The following table summarises the outward shift of the neighbours and maximum shift of a host atom of 16 point defects in crystals that contain copper, each calculated with EAM as implemented in LAMMPS 22 Jul 2025.

| crystal | crystal structure | defect | mean outward shift of neighbours (Å) | max. shift of a host atom (Å) |
|---|---|---|---|---|
| Cu4Pd | I4/m | Pd vacancy, cell of 29 atoms | -0.078 | 0.134 |
| Cu3Ag | Cu3Au type | Cu-on-Ag antisite, cell of 32 atoms | -0.062 | 0.062 |
| Al7Cu | Cmmm | Al vacancy (next to 11 Al and 1 Cu), cell of 31 atoms | -0.070 | 0.124 |
| CuAu2 | P-3m1 | Au vacancy, cell of 26 atoms | -0.029 | 0.034 |
| TaAl10Cu | R-3 | Al vacancy (next to 9 Al and 3 Cu), cell of 35 atoms | -0.064 | 0.151 |
| CuW | P4/mmm | W vacancy, −3% biaxial strain in the (001) plane, cell of 31 atoms | -0.105 | 0.399 |
| Al9CuAg2 | P4/mmm | Al vacancy (site 3 of 4), cell of 23 atoms | -0.057 | 0.157 |
| ZrCu5 | F-43m | Cu vacancy (16-fold site), cell of 23 atoms | 0.018 | 0.028 |
| AlNiCuAg | F-43m | Ag-on-Cu antisite, cell of 32 atoms | 0.064 | 0.066 |
| Al5CuWMo | Cmmm | Mo-on-W antisite, +1.5% biaxial strain in the (110) plane, cell of 32 atoms | 0.004 | 0.023 |
| CuAu6 | R-3m | Cu vacancy, cell of 27 atoms | -0.026 | 0.063 |
| AlCu3 | P2_1/m | Cu vacancy (next to 1 Al and 11 Cu), cell of 31 atoms | -0.021 | 0.054 |
| Al4Cu9 | P-43m | Cu vacancy (site 4 of 6), cell of 51 atoms | -0.046 | 0.137 |
| CoCu2Ag | Pmm2 | Co-on-Cu antisite (site 1 of 2), cell of 32 atoms | -0.016 | 0.033 |
| Al4Cu | Immm | Al vacancy (next to 11 Al and 1 Cu), cell of 34 atoms | -0.054 | 0.093 |
| Al10CuPt4 | I4/mmm | Pt vacancy (site 1 of 2), cell of 29 atoms | -0.226 | 0.304 |

The outward shift of the neighbours ranges from -0.226 Å for the Pt vacancy in Al10CuPt4 to 0.064 Å for the Ag-on-Cu antisite in AlNiCuAg. Looking down the table, one sees that the maximum shift of a host atom mostly runs opposite to the outward shift of the neighbours: crystals with a larger outward shift of the neighbours usually have a smaller maximum shift of a host atom.

The trend does not hold for the Ag-on-Cu antisite in AlNiCuAg and the Au vacancy in CuAu2. Although the Ag-on-Cu antisite in AlNiCuAg has the larger outward shift of the neighbours of the two (0.064 Å against -0.029 Å), its maximum shift of a host atom is larger than that of the Au vacancy in CuAu2 (0.066 Å against 0.034 Å). The Al vacancy in Al9CuAg2 and the Pd vacancy in Cu4Pd are likewise an exception, since the Al vacancy in Al9CuAg2 has the larger outward shift of the neighbours, -0.057 Å compared with -0.078 Å, but a maximum shift of a host atom that is larger: 0.157 Å compared with 0.134 Å.